The ionisation energy and electron affinity reported here for 6 films with (010) faces are calculated values. They were obtained with GPAW with local orbitals, using PBEsol. Prior to these calculations, all structures had been relaxed with PBE.

| crystal | crystal structure | film | ionisation energy (eV) | electron affinity (eV) |
|---|---|---|---|---|
| AlGaInAs3(010) | Imm2 | 6.2 Å | 4.97 | 4.680 |
| Si2N2O(010) | Cmc2_1 | 8.3 Å | 6.37 | 3.267 |
| CoP2(010) | P2_1/c | 11.1 Å | 5.01 | 4.887 |
| HfTiO4(010) | P2_1/m | 5.5 Å | 7.39 | 3.917 |
| Ta2AsP(010) | Imm2 | 3.4 Å | 4.86 | 4.780 |
| Al2AsP(010) | Cm | 11.9 Å | 5.42 | 4.342 |

Where the electron affinity is larger, the ionisation energy is mostly lower. One deviation from the trend is found when CoP2(010) is compared with AlGaInAs3(010): with a larger electron affinity (4.887 eV against 4.680 eV), CoP2(010) nevertheless has an ionisation energy that is higher (5.01 eV against 4.97 eV).

The largest electron affinity in the table is found for CoP2(010), at 4.887 eV, and the smallest for Si2N2O(010), at 3.267 eV. Among the crystals in the table, 3 contain phosphorus. Their mean electron affinity is 4.670 eV, while that of the others is 3.955 eV.